This table contains lattice parameter a, density and Young's modulus of 8 crystals of space group F-43m that contain oxygen. The values come from rigid-ion Morse calculations run in LAMMPS.

```
crystal,a (Å),density (g/cm³),Young's modulus (GPa)
Mg4TiSnO8,8.5672,4.14,161.9
GeSnO4,8.3977,2.86,57.1
BaSrZrSnO6,8.2743,6.22,240.8
SnSiO4,8.1472,2.59,64.9
BaSrZrTiO6,8.1304,5.69,231.2
MgZnAl4O8,8.0617,4.13,222.6
BaSrTiSnO6,8.0578,6.19,228.6
BaSrZrGeO6,8.0318,6.21,244.3
```

A higher density mostly goes with a higher Young's modulus in this table. Compared with MgZnAl4O8, Mg4TiSnO8 has a higher density (4.14 g/cm³ against 4.13 g/cm³) but a lower Young's modulus (161.9 GPa against 222.6 GPa), contrary to the tendency. The mean Young's modulus is 236.2 GPa among the 4 crystals that contain strontium and 126.6 GPa among the rest. The highest Young's modulus in the table belongs to BaSrZrGeO6 (244.3 GPa), the lowest to GeSnO4 (57.1 GPa).